For 11 crystals of four elements, minimum direct gaps were calculated with PBEsol using CP2K and are tabulated below. All calculations used structures relaxed earlier with HSE06. The formula alone gives the mean atomic mass. It is not a calculated result.

| crystal | mean atomic mass (u) | minimum direct gap (eV) |
|---|---|---|
| Sr2ZnBiP (P2_1/m) | 96.1 | 0.17 |
| BaHf2PbO6 (Imm2) | 79.8 | 3.90 |
| La2SeNF (C2/m) | 78.0 | 2.26 |
| SrHf2PbO6 (Imm2) | 74.8 | 3.64 |
| CaHf2PbO6 (Imm2) | 70.0 | 3.45 |
| LaGa2Ag3O6 (C2/m) | 58.2 | 0.91 |
| HfZn2SnO6 (R3) | 52.4 | 2.57 |
| Cd4SiGeO8 (P2/m) | 48.5 | 0.74 |
| Ba2Al3InO8 (P3) | 42.7 | 3.05 |
| TiZn2SnO6 (R3) | 39.3 | 2.80 |
| BaCaTi2O6 (Pmm2) | 36.9 | 2.44 |

The largest minimum direct gap belongs to BaHf2PbO6, at 3.90 eV. The smallest minimum direct gap belongs to Sr2ZnBiP, at 0.17 eV. Across the table, mean atomic mass and minimum direct gap vary without a clear relation.

For the 3 crystals that contain lead, the minimum direct gap averages 3.66 eV. The remaining crystals average 1.87 eV. In the series CaHf2PbO6 3.45 eV, SrHf2PbO6 3.64 eV, BaHf2PbO6 3.90 eV, one element moves down its group and the minimum direct gap rises at each step.